Tabulated volume per atom and shear modulus for crystals that contain germanium

For 19 crystals that contain germanium, the volume per atom and shear modulus were calculated with PET-OMAD-S in UPET, and the results are collected in the following table.

```
crystal,volume per atom (Å³),shear modulus (GPa)
GeSeS (I2_12_12_1),24.868,13.20
Si5GeSn2 (P1),23.523,35.26
Si4Ge4SnC (Imm2),19.885,45.33
Ca3Ga3GeSn2H3 (R3),18.628,27.02
SiGeSnPb2C3 (P1),17.916,55.57
HfSiGeC (P3m1),17.737,46.04
Si4Ge2C (Cm),17.401,60.20
ZrTaSiGe (Pmm2),17.138,54.48
ZrHfTi2Si4Ge4 (C222),15.763,86.99
Pt2SiGe (P2_1/m),15.520,56.91
PdPt3SiGe3 (I4mm),15.341,46.91
TaWSi2Ge2 (Cmmm),14.623,131.04
V2Ru3Ge2 (R3m),14.231,89.57
Ru2MoSi4Ge2 (Cm),13.986,74.27
SiGe3Sn2N8 (Pm),13.357,63.11
Ni4Si3Ge (R3),11.548,35.32
NaSiGeN3 (Cm),11.412,93.79
WGeO4 (I4_1md),10.707,91.23
Mg3ZnGe2O8 (R-3m),10.159,92.37
```

Of all entries, the volume per atom of GeSeS is the largest, with 24.868 Å³. The volume per atom of Mg3ZnGe2O8 is the smallest, with 10.159 Å³. Crystals with a higher shear modulus tend to have a smaller volume per atom. An exception is provided by Si4Ge2C and Ni4Si3Ge. The shear modulus is higher for Si4Ge2C, at 60.20 GPa compared with 35.32 GPa, yet the volume per atom of Si4Ge2C is larger, at 17.401 Å³ compared with 11.548 Å³.